**Volume per atom, density and lattice parameter c across a set of crystals of the WC type**

The table lists volume per atom, density and lattice parameter c for 13 crystals of the WC type. All values were calculated with PET-OMAD-S in UPET.

```
crystal,volume per atom (Å³),density (g/cm³),c (Å)
PbSb,28.21,9.684,5.67
SnSb,26.18,7.626,5.57
InSb,26.17,7.505,5.57
ZrTi,19.62,5.885,4.83
MgZn,17.73,4.199,4.41
RuMo,14.29,11.450,4.38
IrRu,13.65,17.833,4.31
CuPt,13.40,16.019,4.28
HfSe,18.78,11.380,3.60
VSe,14.83,7.272,3.23
GaP,17.10,4.889,3.16
HfN,11.68,13.681,2.88
WC,10.32,15.764,2.83
```

As a rule, the volume per atom is larger in crystals whose lattice parameter c is larger. Compare RuMo with HfSe. The lattice parameter c is 4.38 Å for RuMo and 3.60 Å for HfSe, so it is larger for RuMo. The volume per atom is 14.29 Å³ for RuMo and 18.78 Å³ for HfSe, which is smaller for RuMo. Another exception is IrRu compared with GaP. IrRu has the larger lattice parameter c, at 4.31 Å against 3.16 Å. Its volume per atom is nonetheless smaller, at 13.65 Å³ against 17.10 Å³. The 3 crystals that contain antimony have a mean lattice parameter c of 5.60 Å. The other crystals have a mean lattice parameter c of 3.79 Å.